# Calculated Young's modulus, band gap and bulk modulus for crystals that contain magnesium

Calculated values only: Young's modulus, band gap and bulk modulus of 7 crystals that contain magnesium, obtained with CP2K at the PBE+D4 level. The mean atomic mass is not a calculated result. It follows directly from the formula.

| crystal | structure | Young's modulus (GPa) | mean atomic mass (u) | band gap (eV) | bulk modulus (GPa) |
|---|---|---|---|---|---|
| MgTe | rock salt | 88 | 76.0 | 0.33 | 49.07 |
| MgTe | NiAs type | 61 | 76.0 | 0.81 | 49.28 |
| Mg2PCl | P-6m2 | 49 | 28.8 | 0.86 | 47.66 |
| MgZnSe2 | R3m | 51 | 61.9 | 1.54 | 53.36 |
| MgH2 | rutile | 85 | 8.8 | 3.74 | 46.75 |
| CaMgCl4 | C2/m | 31 | 34.4 | 4.76 | 21.86 |
| MgCl2 | CdI2 type | 37 | 31.7 | 5.01 | 24.71 |

The bulk modulus ranges from 21.86 GPa for CaMgCl4 to 53.36 GPa for MgZnSe2. The bulk modulus mostly runs against the band gap here, with some exceptions. MgZnSe2 and MgTe (rock salt) go against this: MgZnSe2 has the larger band gap (1.54 eV against 0.33 eV), yet its bulk modulus is higher, 53.36 GPa against 49.07 GPa.